**Change in volume per atom, distance to the site's neighbours and maximum gap near the Fermi level of boron-doped crystals**

Values of change in volume per atom, distance to the site's neighbours and maximum gap near the Fermi level for 9 boron-doped crystals are given below. They were calculated with tblite 0.8.0 at the GFN1-xTB level.

| crystal | crystal structure | defect | change in volume (%) | mean distance to neighbours (Å) | max. gap near the Fermi level (eV) |
|---|---|---|---|---|---|
| Si7SnC8 | Cm | B-doped, cell of 32 atoms | 1.28 | 2.021 | 1.697 |
| SiC7 | P-43m | B-doped, cell of 32 atoms | 0.98 | 1.727 | 3.753 |
| SiGe | P3m1 | B-doped, cell of 24 atoms | -3.64 | 2.216 | 0.210 |
| Si4GeC5 | Cm | B-doped, cell of 30 atoms | 1.43 | 2.010 | 1.751 |
| Si3Ge | R3m | B-doped, +4.5% biaxial strain in the (0001) plane, cell of 28 atoms | -1.88 | 2.255 | 0.226 |
| C | diamond | B-doped, cell of 54 atoms | 0.54 | 1.583 | 5.894 |
| Si4Ge5Sn | Cm | B-doped, cell of 30 atoms | -2.83 | 2.210 | 0.300 |
| SiC | wurtzite | B-doped, +1.5% biaxial strain in the (0001) plane, cell of 36 atoms | 0.71 | 2.005 | 2.238 |
| Si4SnC5 | R3m | B-doped, cell of 40 atoms | 1.10 | 1.973 | 1.889 |

Crystals with a larger maximum gap near the Fermi level mostly have a smaller distance to the site's neighbours. Compare B-doped Si3Ge with B-doped SiGe. The maximum gap near the Fermi level is 0.226 eV for B-doped Si3Ge and 0.210 eV for B-doped SiGe. The distance to the site's neighbours is 2.255 Å for B-doped Si3Ge and 2.216 Å for B-doped SiGe, so B-doped Si3Ge has the larger distance to the site's neighbours despite its larger maximum gap near the Fermi level.